Here you will find calculated values of the net spin moments per atom for 14 crystals of space group P4/mmm. The calculations were done with PBE in FLEUR MaX-R8.1. The crystal structures had been relaxed with LDA before these calculations were made. The mean atomic mass needs no calculation. It is given by the formula of each crystal. Not every crystal here is known to be makeable. Calculations like these cannot settle that, and some of the crystals exist only on paper.

```
crystal,net moment per atom (μB),mean atomic mass (u)
Sr2TiMnO6,0.3,37
CrAl2Fe,0.0,40
CdCuF4,0.0,42
La2MnAlO6,0.3,46
Fe2CoNi,1.9,57
Fe3Co2Ni,2.0,57
MnFeNi6,1.2,58
Fe4Co3Pd,2.1,63
CsCeO2,0.2,76
Fe2Pd4SiGe,0.7,80
FePd,1.6,81
FePd6Si,0.0,90
CoPd6Si,0.0,91
MnIr,0.5,124
```

If the table is split into the 3 crystals that contain nickel and the rest, the mean net spin moment per atom is 1.7 μB for the first group and 0.5 μB for the second. Knowing the net spin moment per atom of a crystal in this set does not tell you much about its mean atomic mass.